Table of minimum optical phonon frequency, electronic permittivity and band gap for crystals that contain bromine

Below are the minimum optical phonon frequency, electronic permittivity and band gap for 8 crystals that contain bromine. I obtained every value from PBEsol calculations run in VASP 6.6.1.

| crystal | min. optical phonon at Γ (cm⁻¹) | electronic relative permittivity | band gap (eV) |
|---|---|---|---|
| Cu3BrCl2 (I4/mmm) | -59.7 | 7.69 | 0.276 |
| CsAu2Br3 (Cmcm) | -41.9 | 4.86 | 1.282 |
| NaAgIBr (R3m) | 43.6 | 4.61 | 1.827 |
| Ca2AuBrO2 (R-3m) | 70.5 | 4.41 | 2.788 |
| Sr2CuBrO2 (R-3m) | 56.4 | 3.90 | 2.367 |
| CaH12Br2O6 (P321) | 63.2 | 2.75 | 4.152 |
| Na5Br2Cl3 (C2/m) | 69.8 | 2.72 | 4.482 |
| KBr (P6_3/mmc) | 41.3 | 2.22 | 4.197 |

As far as I can see, the band gap tends to run against the electronic permittivity: where the electronic permittivity is higher, the band gap is usually smaller. The trend does not hold for Ca2AuBrO2 and Sr2CuBrO2. Although the electronic permittivity of Ca2AuBrO2 is higher (4.41 compared with 3.90), its band gap of 2.788 eV is larger than the 2.367 eV of Sr2CuBrO2.

Where a frequency in the phonon table is negative, it is really an imaginary frequency, and I read it as a sign that the structure is not stable in this form.